### Crystals that contain iron: formation energy, density and mean nearest-neighbour distance

For 9 crystals that contain iron, the formation energy, density and mean nearest-neighbour distance were calculated with PBEsol using VASP, and the results are collected in the table below.

| crystal | formation energy (eV/atom) | density (g/cm³) | mean nearest-neighbour distance (Å) |
|---|---|---|---|
| FeCo2Ni (I4/mmm) | 0.006 | 9.12 | 2.46 |
| Fe3Co2Ni6Pd (Pm) | -0.014 | 9.38 | 2.44 |
| Fe2Co3Pt3 (P4mm) | -0.097 | 14.49 | 2.51 |
| HfFeNiSi2 (Cccm) | -0.778 | 8.79 | 2.34 |
| Li2FeS3 (C2/m) | -0.826 | 3.11 | 2.33 |
| Li2MnFeO4 (P2) | -1.758 | 4.52 | 1.97 |
| LaFeSb2O6 (R3) | -1.758 | 6.08 | 2.05 |
| CsFeMo2O8 (P-3m1) | -1.935 | 3.78 | 1.90 |
| Mg3FeO4 (Pm-3m) | -2.309 | 4.25 | 2.11 |

A tendency can be observed for the mean nearest-neighbour distance to be larger in crystals whose formation energy is higher, though not without exceptions. The tendency does not hold for Li2MnFeO4 and Mg3FeO4. The formation energy is -1.758 eV/atom for Li2MnFeO4 and -2.309 eV/atom for Mg3FeO4, but the mean nearest-neighbour distance of Li2MnFeO4, 1.97 Å, is smaller than the 2.11 Å of Mg3FeO4.